Computed defect formation energy and outward shift of the neighbours of point defects in crystals that contain tellurium

The following table gives the defect formation energy and outward shift of the neighbours for 19 point defects in crystals that contain tellurium. These values come from r2SCAN calculations carried out in the unnamed code.

| crystal | crystal structure | defect | defect formation energy (eV) | mean outward shift of neighbours (Å) |
|---|---|---|---|---|
| Hf2Te3S3 | – | Hf vacancy (7-fold site), sheet, cell of 31 atoms | 5.1 | -0.23 |
| Y8SbAs3Te4 | R-3m | Te vacancy (site 1 of 2), cell of 31 atoms | 3.9 | -0.11 |
| Mg2ZnCdTe4 | Cm | Te vacancy (next to 3 Mg and 1 Zn), cell of 31 atoms | 3.8 | -0.20 |
| WTeSe | – | Se vacancy, sheet, cell of 35 atoms | 3.3 | -0.08 |
| Zn2BeTeSe2 | P3m1 | Zn vacancy (next to 4 Se), cell of 23 atoms | 3.3 | -0.07 |
| ZnHg2TeS2 | Imm2 | Te-on-Zn antisite, cell of 30 atoms | 3.2 | 0.56 |
| Zn2TeSe | P-4m2 | Te vacancy, cell of 31 atoms | 3.2 | -0.13 |
| ZnBe2Cd3Te6 | P1 | Te vacancy (site 4 of 6), cell of 35 atoms | 3.0 | 0.00 |
| ZnCd4Te4Se | I-4m2 | Te-on-Cd antisite (next to 2 Se and 2 Te), cell of 30 atoms | 2.9 | 0.14 |
| AlCd2AgTe4 | Pmm2 | Te-on-Cd antisite, cell of 32 atoms | 2.2 | 0.21 |
| Hg6TeSe5 | P3m1 | Hg vacancy (site 3 of 6), cell of 35 atoms | 2.0 | -0.17 |
| Cu3TeS3Cl | R3m | Te vacancy, cell of 31 atoms | 1.8 | -0.20 |
| PtTeSe | P3m1 | Se vacancy, cell of 26 atoms | 1.7 | 0.10 |
| Si2Te | – | Si-on-Te antisite, sheet, cell of 24 atoms | 1.5 | -0.13 |
| PdTe2 | CdI2 type | Te vacancy, cell of 26 atoms | 1.4 | 0.11 |
| Pt2TeSe3 | – | Pt-on-Te antisite, sheet, cell of 24 atoms | 1.3 | -0.25 |
| Y4TeSe2 | R-3m | Y vacancy (6-fold site), cell of 27 atoms | 0.9 | -0.04 |
| Zr2TiTe6 | – | Ti-on-Zr antisite, sheet, cell of 27 atoms | 0.8 | -0.10 |
| Cd5Hg2Te6Se | Imm2 | Cd-on-Hg antisite, cell of 28 atoms | -0.8 | -0.01 |

The Te-on-Zn antisite in ZnHg2TeS2 has the largest outward shift of the neighbours in the table, and the Pt-on-Te antisite in Pt2TeSe3 has the smallest outward shift of the neighbours. No systematic trend connects the outward shift of the neighbours with the defect formation energy in the table. Crystals that contain mercury, 3 in number, have a mean outward shift of the neighbours of 0.13 Å, whereas the others have one of -0.06 Å.

Defect energies are for neutral defects, with atoms exchanged with the pure elements.